The following table summarizes the maximum atomic spin moment and density of states near the Fermi level calculated for 9 films with (101) faces, where every calculation used r2SCAN in VASP 6.6.1. Structural relaxation preceded these calculations and was done with PBEsol.

```
crystal,crystal structure,film,max. spin moment of an atom (μB),DOS within 0.2 eV of the Fermi level (states/eV per atom)
CsFe2As2(101),I4/mmm,3.6 Å,2.366,0.6
CaCo2As2(101),–,"11 Å, As at the surface",0.943,0.6
MnSn2(101),I4/mcm,4.1 Å,3.452,0.6
FeSn2(101),I4/mcm,6.1 Å,2.658,0.6
Ti2Co(101),I4/mmm,11.3 Å,1.140,0.7
LaMn2Si2(101),I4/mmm,7.4 Å,3.202,0.5
SrCo2As2(101),I4/mmm,3.7 Å,1.287,0.7
BaCo2As2(101),I4/mmm,3.7 Å,1.436,0.6
BaMn2Sb2(101),I4/mmm,4.2 Å,3.774,0.4
```

The maximum atomic spin moment ranges from 0.943 μB for CaCo2As2(101) to 3.774 μB for BaMn2Sb2(101). In general, a larger maximum atomic spin moment goes along with a lower density of states near the Fermi level in this set. Not all pairs follow the trend. For SrCo2As2(101), the maximum atomic spin moment is larger than for CaCo2As2(101) (1.287 μB against 0.943 μB), while the density of states near the Fermi level of SrCo2As2(101) (0.7 states/eV per atom) is higher than that of CaCo2As2(101) (0.6 states/eV per atom).